The table lists the volume per atom and net spin moment per atom outside the frozen 4f shells of 8 crystals of space group Cmmm, as calculated with PBE+U in VASP. The mean atomic mass is given by the formula of each crystal and does not come from the calculations.

<table>
<tr><th>crystal</th><th>mean atomic mass (u)</th><th>volume per atom (Å³)</th><th>net moment per atom, without frozen 4f (μB)</th></tr>
<tr><td>Sm7Eu4Mg9Ni4</td><td>88</td><td>26.5</td><td>1.2</td></tr>
<tr><td>PrGd4Co6Hg11</td><td>151</td><td>21.2</td><td>1.1</td></tr>
<tr><td>BaTbMn2O6</td><td>50</td><td>12.0</td><td>0.7</td></tr>
<tr><td>Sm9Eu2In9Fe4</td><td>121</td><td>25.9</td><td>0.3</td></tr>
<tr><td>Sr2Dy2V4O11</td><td>46</td><td>12.5</td><td>0.1</td></tr>
<tr><td>LiTb4CrO8</td><td>59</td><td>11.9</td><td>0.0</td></tr>
<tr><td>LiTm4MnO8</td><td>62</td><td>11.4</td><td>0.0</td></tr>
<tr><td>Ba2Tb2Cr4O11</td><td>51</td><td>12.7</td><td>0.0</td></tr>
</table>

The volume per atom broadly follows the net spin moment per atom outside the frozen 4f shells: where the net spin moment per atom outside the frozen 4f shells is larger, the volume per atom is mostly larger too. One exception concerns BaTbMn2O6 and Ba2Tb2Cr4O11. The net spin moment per atom outside the frozen 4f shells is larger for BaTbMn2O6 (0.7 μB) than for Ba2Tb2Cr4O11 (0.0 μB), while the volume per atom of BaTbMn2O6, at 12.0 Å³, is smaller than that of Ba2Tb2Cr4O11, at 12.7 Å³. The volume per atom ranges from 11.4 Å³ for LiTm4MnO8 to 26.5 Å³ for Sm7Eu4Mg9Ni4. These calculations say nothing about whether each crystal can be made. Some of them exist only on paper.